Using the unnamed code with r2SCAN, we calculated the density of states near the Fermi level and distance to the site's neighbours of 19 point defects in crystals that contain aluminium. The table summarizes the values.

```
crystal	crystal structure	defect	DOS within 0.4 eV of the Fermi level (states/eV per atom)	mean distance to neighbours (Å)
Ti3Mn8Al	P3m1	Zr-doped, cell of 36 atoms	1.1	2.8330
Mn2Al	I4/mmm	Co-doped, cell of 27 atoms	0.8	2.4275
AlNi	R-3m	Li-doped, cell of 32 atoms	0.5	2.6321
AlRu	CsCl type	25% Sb	0.4	2.6300
Ti2AlC	P6_3/mmc	Nb-doped, cell of 32 atoms	0.4	2.1455
AlPt2	Pnma	Cd-doped, cell of 24 atoms	0.4	2.7741
Al6Ni3PtRu2	P4/mmm	Ag-doped, cell of 48 atoms	0.4	2.7794
MnAlGe	P4/nmm	Sb-doped, cell of 24 atoms	0.4	2.7573
Zr5Al2C3	R-3m	B-doped, cell of 30 atoms	0.3	2.3675
AlPd	CsCl type	Ge-doped, cell of 32 atoms	0.3	2.6603
NbAl5Ni2	I4/mmm	Co-doped, cell of 32 atoms	0.3	2.5564
ZrAl3	I4/mmm	Sn-doped, cell of 40 atoms	0.3	2.9533
Hf4AlN3	P6_3/mmc	25% Si	0.3	2.9718
Al4Ni3	C2/m	16.7% Pd	0.2	2.6916
MnAl2FeRh4	P4/mmm	Mg-doped, cell of 32 atoms	0.2	2.6249
ZrHfAl4C5	R3m	Hg-doped, cell of 33 atoms	0.2	2.2577
AlIn2AsN2	Pm	25% Se	0.2	2.5862
Li5Al4	C2/m	Ge-doped, cell of 72 atoms	0.1	2.9277
Al5GaAs3N3	P3m1	Ge-doped, cell of 48 atoms	0.1	2.3810
```

The largest distance to the site's neighbours in the table belongs to Hf4AlN3 with 25% Si (2.9718 Å), and the smallest belongs to Nb-doped Ti2AlC (2.1455 Å). Knowing the distance to the site's neighbours of a crystal in this table says little about its density of states near the Fermi level. Averaged over the 3 crystals that contain carbon, the distance to the site's neighbours is 2.2569 Å, compared with 2.6992 Å for the rest.